The table below lists the defect formation energy and density of states near the Fermi level of 16 point defects in crystals that contain aluminium, as calculated with PBEsol in the unnamed code.

| crystal | crystal structure | defect | defect formation energy (eV) | DOS within 0.4 eV of the Fermi level (states/eV per atom) |
|---|---|---|---|---|
| Al5GaAs3N3 | P3m1 | Al-on-As antisite (next to 1 Al and 3 Ga), cell of 48 atoms | 1.3 | 0.112 |
| Al6Cu5Rh | Pmmm | Al-on-Cu antisite (next to 8 Al, 5 Cu and 1 Rh), cell of 24 atoms | 1.2 | 0.241 |
| Ta2NbAl12W | Pmmm | Al vacancy (site 2 of 6), cell of 31 atoms | 1.6 | 0.251 |
| TiNbAl12W2 | I4/mmm | Nb-on-W antisite, cell of 32 atoms | -1.2 | 0.273 |
| AlCu6Sn | Pmm2 | Cu vacancy (site 2 of 4), cell of 31 atoms | 0.8 | 0.305 |
| AlAs | rock salt | As vacancy, cell of 53 atoms | 0.7 | 0.322 |
| Ti2NbAl9 | C2/m | Nb-on-Ti antisite, cell of 36 atoms | -0.1 | 0.328 |
| Ta6AlSiC4 | P-6m2 | Ta vacancy (site 2 of 3), cell of 47 atoms | 3.6 | 0.329 |
| Al7Si | P4/mmm | Al-on-Si antisite, cell of 32 atoms | -0.3 | 0.369 |
| Al7Cu | P2/m | C interstitial, cell of 33 atoms | 1.4 | 0.387 |
| ThLuAl6 | P-6m2 | He interstitial, cell of 25 atoms | 3.0 | 0.404 |
| Al5Ni3 | C2/m | Al vacancy (next to 7 Al and 5 Ni), cell of 31 atoms | 1.3 | 0.425 |
| Al4CoIr2 | R-3m | Al interstitial, cell of 29 atoms | -0.3 | 0.441 |
| Al4CoNi3 | Im-3m | B interstitial, cell of 33 atoms | 2.5 | 0.491 |
| Nb2Al3Ni | P6_3/mmc | Al vacancy, cell of 35 atoms | 3.1 | 0.612 |
| Zr3AlIn2 | P4/mmm | Al-on-Zr antisite (next to 8 In and 4 Zr), cell of 24 atoms | 0.6 | 0.619 |

- Within this set, the highest density of states near the Fermi level belongs to the Al-on-Zr antisite in Zr3AlIn2 (0.619 states/eV per atom), while the lowest density of states near the Fermi level is found for the Al-on-As antisite in Al5GaAs3N3 (0.112 states/eV per atom).
- In these data, knowledge of the density of states near the Fermi level gives little indication of the defect formation energy.
- The mean density of states near the Fermi level is 0.509 states/eV per atom among the 3 crystals that contain nickel and 0.337 states/eV per atom among those that do not.

The energies quoted refer to neutral defects and to exchange of atoms with the pure elements.